The table below lists the elastic constant C13 and volume per atom of 15 crystals of four elements, as calculated with PET-OMat-S in UPET 0.3.1.

| crystal | structure | C13 (GPa) | volume per atom (Å³) |
|---|---|---|---|
| LiFeC2O6 | R32 | 18 | 10.09 |
| AlNi2SbO6 | R3 | 107 | 10.27 |
| HfTi3WC5 | R3m | 157 | 10.70 |
| Mg4SiGeO8 | P3m1 | 56 | 11.09 |
| Ta4Nb2C3N3 | P-62m | 150 | 11.30 |
| Zr2VCN2 | P-3m1 | 138 | 11.37 |
| GaCu4AsO8 | I-4m2 | 59 | 11.60 |
| LiNbMoO6 | R3 | 31 | 12.31 |
| Ru2SnPbO6 | P4/mmm | 128 | 12.57 |
| MnCrGeP | P3m1 | 85 | 13.00 |
| Ni3Pt3Si2Ge | P-6 | 166 | 13.22 |
| MnCrIr6Si8 | R3 | 69 | 13.58 |
| Co2Pt2SiGe | P3m1 | 125 | 14.00 |
| CoPdSi2Ge2 | R-3m | 86 | 15.61 |
| Mg7CdTe2S6 | P3m1 | 32 | 26.00 |

Comparing the elastic constant C13 with the volume per atom across the table reveals no evident trend. Of all entries, the volume per atom is largest for Mg7CdTe2S6 and smallest for LiFeC2O6, the values being 26.00 Å³ and 10.09 Å³ respectively.